### Computed band gap, mean nearest-neighbour distance, ionisation energy and surface energy of films that contain tellurium

The band gap, mean nearest-neighbour distance, ionisation energy and surface energy shown here were obtained from r2SCAN calculations in the unnamed plane-wave code for 11 films that contain tellurium.

| crystal | crystal structure | film | band gap (eV) | mean nearest-neighbour distance (Å) | ionisation energy (eV) | surface energy (J/m²) |
|---|---|---|---|---|---|---|
| MgZn4Te5(11-20) | R3m | 8.7 Å | 2.440 | 2.6162 | 5.571 | 0.31 |
| Mg2Zn2CdTe5(010) | Imm2 | 6.7 Å | 2.208 | 2.6887 | 5.619 | 0.35 |
| Zn4CdTe4Se(100) | Imm2 | 8.6 Å | 2.172 | 2.5495 | 5.588 | 0.32 |
| ZnCdTe2(010) | Cm | 8.8 Å | 2.043 | 2.6563 | 5.506 | 0.27 |
| ZnCd2Te3(100) | Imm2 | 8.9 Å | 1.972 | 2.6762 | 5.525 | 0.27 |
| MgHgTe2(110) | I-42d | 11.4 Å | 1.728 | 2.7717 | 5.593 | 0.26 |
| ZnHgTeSe(11-20) | P3m1 | 8.5 Å | 1.524 | 2.5405 | 5.484 | 0.07 |
| HgCdTe2(11-20) | P3m1 | 9.2 Å | 1.476 | 2.7835 | 5.451 | 0.17 |
| Pb5Te2Se2S(11-20) | R3m | 8.8 Å | 1.410 | 2.8651 | 4.899 | 0.28 |
| TlAgTe(010) | Pnma | 4.8 Å | 0.714 | 2.8918 | 3.909 | 0.26 |
| ZnHg2Te3(010) | Imm2 | 20.0 Å | 0.672 | 2.7052 | 5.154 | 0.16 |

The highest surface energy in the table was found for Mg2Zn2CdTe5(010), at 0.35 J/m², while the lowest surface energy was that of ZnHgTeSe(11-20), at 0.07 J/m². I found that a higher surface energy usually went together with a larger band gap. An exception to this was Pb5Te2Se2S(11-20): its surface energy (0.28 J/m²) was higher than that of MgHgTe2(110) (0.26 J/m²), but its band gap (1.410 eV) was smaller than that of MgHgTe2(110) (1.728 eV).